Using GPAW with PW91, the lattice parameter a and density of states near the Fermi level were calculated for 13 crystals of space group I4/mmm, and the table below gives the values. The mean atomic mass follows from the chemical formula alone and is not a result of the calculations.

```
crystal   mean atomic mass (u)  a (Å)  DOS within 0.2 eV of the Fermi level (states/eV per atom)
VNi3                     56.76   3.53                                                       0.70
LuNi2B2C                 54.33   3.47                                                       0.50
YNi2B2C                  39.99   3.54                                                       0.49
Si2Sn                    58.29   3.39                                                       0.47
TiAl3                    32.20   3.85                                                       0.45
NbNi3                    67.25   3.64                                                       0.44
Li3In                    33.91   4.16                                                       0.39
Li3Ag                    32.17   4.17                                                       0.37
Li3Pd                    31.81   4.12                                                       0.30
K2PdF4                   37.23   4.38                                                       0.24
LuAu2B2C                100.42   3.84                                                       0.23
TaAl3                    65.47   3.86                                                       0.16
Bi2TeO2                 115.51   4.01                                                       0.05
```

Where the density of states near the Fermi level is higher, the lattice parameter a is mostly smaller. Li3In and LuAu2B2C run against this tendency: the density of states near the Fermi level of Li3In is higher (0.39 states/eV per atom against 0.23 states/eV per atom), yet its lattice parameter a is larger (4.16 Å against 3.84 Å). Averaged over the 4 crystals that contain nickel, the density of states near the Fermi level is 0.53 states/eV per atom. For the remaining crystals the mean is 0.30 states/eV per atom.